**Crystals of space group Pnnm: calculated band gaps**

Using GPAW at the rSCAN level, I obtained the band gaps for 7 crystals of space group Pnnm, as tabulated below. For the crystal structures, I relied on a prior relaxation performed with PBEsol. Note on the mass column: these values follow from the formulas and were not computed.

```
crystal  mean atomic mass (u)  band gap (eV)
PtGe2                     113          0.000
RuS2                       55          0.850
FeSe2                      71          0.784
FeTe2                     104          0.411
FeS2                       40          1.218
RuSe2                      86          0.767
RuTe2                     119          0.566
```

- A higher mean atomic mass mostly goes along with a smaller band gap in this set.
- An exception: RuTe2 has a higher mean atomic mass than PtGe2 (119 u against 113 u), yet its band gap of 0.566 eV is larger than the 0.000 eV of PtGe2.
- Down the group, the band gap drops at each step: RuS2 0.850 eV, RuSe2 0.767 eV, RuTe2 0.566 eV.